# Density, density of states near the Fermi level and formation energy across a set of crystals that contain selenium

Here we look at 10 crystals that contain selenium. For each one, the table gives the density, density of states near the Fermi level and formation energy, calculated with rev-vdW-DF2 using VASP.

<table>
<tr><th>crystal</th><th>structure</th><th>density (g/cm³)</th><th>DOS within 0.2 eV of the Fermi level (states/eV per atom)</th><th>formation energy (eV/atom)</th></tr>
<tr><td>TaMoSe4</td><td>P-6m2</td><td>7.696</td><td>0.437</td><td>−0.734</td></tr>
<tr><td>Hg2TeSe</td><td>C2/m</td><td>9.321</td><td>0.460</td><td>0.009</td></tr>
<tr><td>HfTaNbSe6</td><td>P3m1</td><td>7.554</td><td>0.496</td><td>−0.968</td></tr>
<tr><td>GeSe2</td><td>P6_3/mmc</td><td>5.804</td><td>0.516</td><td>0.032</td></tr>
<tr><td>Sn2TeSe3</td><td>P3m1</td><td>6.073</td><td>0.523</td><td>−0.139</td></tr>
<tr><td>ZrVSe4</td><td>P2/m</td><td>5.702</td><td>0.540</td><td>−0.981</td></tr>
<tr><td>SnTeSe</td><td>P3m1</td><td>6.452</td><td>0.554</td><td>−0.194</td></tr>
<tr><td>ZrTaTeSe3</td><td>P3m1</td><td>7.073</td><td>0.617</td><td>−0.877</td></tr>
<tr><td>NbRuSe4</td><td>P-6m2</td><td>6.753</td><td>0.812</td><td>−0.508</td></tr>
<tr><td>NbTeSe</td><td>P6_3mc</td><td>6.761</td><td>1.018</td><td>−0.645</td></tr>
</table>

Among these crystals, the formation energy is highest for GeSe2, where it reaches 0.032 eV/atom. It is lowest for ZrVSe4, at −0.981 eV/atom. It is natural to ask whether the density of states near the Fermi level and the formation energy are linked. For the crystals in this table, there is no clear sign that they are. Taking the mean formation energy over the 3 crystals that contain tantalum gives −0.860 eV/atom. For the remaining crystals, the mean is −0.347 eV/atom.